**Calculated band gap, ionisation energy and electron affinity of films with (11-20) faces**

Calculated band gap, ionisation energy and electron affinity for 13 films with (11-20) faces are given in the table. The calculations used LAK as implemented in VASP. These values refer to structures relaxed beforehand with PBE.

| crystal | crystal structure | film | band gap (eV) | ionisation energy (eV) | electron affinity (eV) |
|---|---|---|---|---|---|
| CsRbICl(11-20) | R3m | 5.1 Å | 4.258 | 5.59 | 1.3 |
| LaBiS3(11-20) | P3m1 | 6.9 Å | 2.362 | 5.37 | 3.0 |
| Si(11-20) | R-3 | 7.1 Å, H-capped | 1.893 | 5.12 | 3.2 |
| Mg4CdSe5(11-20) | R3m | 4.3 Å | 3.286 | 6.59 | 3.3 |
| MgCdTe2(11-20) | R3m | 9.3 Å | 2.405 | 5.82 | 3.4 |
| Al4InAs2P3(11-20) | R3m | 4.0 Å | 2.555 | 6.09 | 3.5 |
| AlInP2(11-20) | R3m | 4.1 Å | 2.555 | 6.10 | 3.5 |
| Al2AsP(11-20) | P3m1 | 9.9 Å | 2.262 | 5.89 | 3.6 |
| Al2SbAs(11-20) | R3m | 8.5 Å | 1.353 | 5.29 | 3.9 |
| CdHgTeS(11-20) | – | 8 Å, Te at the surface | 1.049 | 4.99 | 3.9 |
| BiSb(11-20) | R3m | 9.0 Å | 0.223 | 4.41 | 4.2 |
| BP(11-20) | wurtzite | 8.0 Å | 1.486 | 5.99 | 4.5 |
| CdHgS2(11-20) | R3m | 8.4 Å | 1.565 | 6.17 | 4.6 |

There is a general tendency for the band gap to be smaller in crystals whose electron affinity is larger, with some departures. An exception is Al4InAs2P3(11-20): its electron affinity (3.5 eV) is larger than that of Si(11-20) (3.2 eV), yet its band gap (2.555 eV) is larger than that of Si(11-20) (1.893 eV). The band gap ranges from 0.223 eV for BiSb(11-20) to 4.258 eV for CsRbICl(11-20).